## Results for crystals that contain silicon: band gap and formation energy

Calculations with r2SCAN+D3(BJ) in VASP gave the band gap and formation energy of the 11 crystals that contain silicon shown below. The column of mean atomic mass derives from composition alone.

| crystal | band gap (eV) | mean atomic mass (u) | formation energy (eV/atom) |
|---|---|---|---|
| NaLiSi4N6 (Cm) | 5.39 | 18.86 | -1.3725 |
| NaSi2N3 (Cmc2_1) | 5.08 | 20.20 | -1.3336 |
| SiGeS4 (Pccm) | 2.50 | 38.16 | -0.6161 |
| SiSe2 (C222_1) | 2.26 | 62.01 | -0.3555 |
| K2Hg3Si2S8 (C2) | 1.83 | 66.17 | -0.8541 |
| SiC (P6_3/mmc) | 1.39 | 20.05 | 0.2051 |
| Mg2SiPbP4 (I-4) | 1.12 | 50.97 | -0.3583 |
| Si5Ge2C5 (Cm) | 0.00 | 28.81 | 0.5464 |
| SiP2C (Pmn2_1) | 0.00 | 25.51 | 0.3602 |
| SiC (Cmmm) | 0.00 | 20.05 | 0.2560 |
| TiSiP2I2 (Pm) | 0.00 | 65.28 | -0.4398 |

The 4 crystals that contain carbon have a mean band gap of 0.35 eV, against 2.60 eV for the others. Where the formation energy is higher, the band gap is mostly smaller. The trend does not hold for SiC (P6_3/mmc) against TiSiP2I2. Although SiC (P6_3/mmc) has a higher formation energy, 0.2051 eV/atom compared with -0.4398 eV/atom, its band gap of 1.39 eV is larger than the 0.00 eV of TiSiP2I2.